Indium-doped crystals: calculated substitution energy and maximum gap near the Fermi level

For 13 indium-doped crystals, we calculated the substitution energy and maximum gap near the Fermi level using PBEsol as implemented in VASP, and the results are collected here.

| crystal | crystal structure | defect | substitution energy (eV) | max. gap near the Fermi level (eV) |
|---|---|---|---|---|
| Mg2TiGeO6 | R3 | In-doped, cell of 40 atoms | 6.93 | 3.157 |
| SiGeO4 | I4_1md | In-doped, cell of 36 atoms | 3.55 | 2.865 |
| GaAl3N4 | P3m1 | In-doped, cell of 32 atoms | 1.87 | 2.754 |
| Zr3GeO8 | Cmmm | In-doped, cell of 48 atoms | 6.89 | 2.332 |
| Mg3CdS4 | R3m | In-doped, −1.5% biaxial strain in the (111) plane, cell of 32 atoms | 1.27 | 2.108 |
| MgTe | wurtzite | In-doped, cell of 36 atoms | 1.89 | 1.472 |
| MgZnO2 | C2 | In-doped, cell of 36 atoms | 1.05 | 1.466 |
| GeO2 | P4_2/mnm | In-doped, cell of 24 atoms | 2.92 | 1.440 |
| Zn4SiSnO8 | I-4 | In-doped, cell of 28 atoms | 0.76 | 1.288 |
| CdS | wurtzite | In-doped, cell of 36 atoms | 0.78 | 0.977 |
| Zn2CdSeS2 | P3m1 | In-doped, cell of 24 atoms | 1.21 | 0.797 |
| GaAlAs2 | R3m | In-doped, cell of 28 atoms | 0.57 | 0.673 |
| Cd2AsP3 | C2 | In-doped, cell of 24 atoms | 0.41 | 0.325 |

As a general tendency, the substitution energy is higher in crystals whose maximum gap near the Fermi level is larger. Compare In-doped Mg3CdS4 and In-doped GeO2: the maximum gap near the Fermi level is larger for In-doped Mg3CdS4 (2.108 eV against 1.440 eV), while the substitution energy of In-doped Mg3CdS4 is lower (1.27 eV against 2.92 eV). The 4 crystals that contain germanium have a mean maximum gap near the Fermi level of 2.449 eV, compared with 1.318 eV for the rest. The maximum gap near the Fermi level is largest for In-doped Mg2TiGeO6 (3.157 eV) and smallest for In-doped Cd2AsP3 (0.325 eV).

The defects are neutral, and their energies refer to atoms exchanged with the pure elements.